For each of 13 crystals of space group R-3m, the table gives formation energy, mean nearest-neighbour distance and elastic constant C33. These are PBEsol results obtained with SIESTA.

```
crystal     formation energy (eV/atom)  mean nearest-neighbour distance (Å)  C33 (GPa)
LiInAg6O4                       -0.317                                2.023       65.8
ScAlN2                          -1.884                                2.116      512.5
Y3Sc2N5                         -2.183                                2.340      368.4
Li2Zn4PdPt                      -0.544                                2.568      246.8
ZnPbS2                          -0.663                                2.656      138.6
ZnAu3                           -0.091                                2.742      242.7
Pd3Bi2Te2                       -0.260                                2.764      151.8
AuPt                             0.045                                2.816      315.3
LiSbTe2                         -0.456                                3.012       54.7
RbLuTe2                         -1.369                                3.166       58.0
Ba2PBr                          -1.790                                3.230       43.1
Ba2PI                           -1.680                                3.285       46.0
InPb                            -0.001                                3.415       56.4
```

The highest elastic constant C33 belongs to ScAlN2, at 512.5 GPa. The lowest belongs to Ba2PBr, at 43.1 GPa. As a tendency, elastic constant C33 is lower in crystals whose mean nearest-neighbour distance is larger. Against the tendency: mean nearest-neighbour distance 2.816 Å for AuPt and 2.023 Å for LiInAg6O4, elastic constant C33 315.3 GPa and 65.8 GPa. The elastic constant C33 of AuPt is thus higher despite its larger mean nearest-neighbour distance.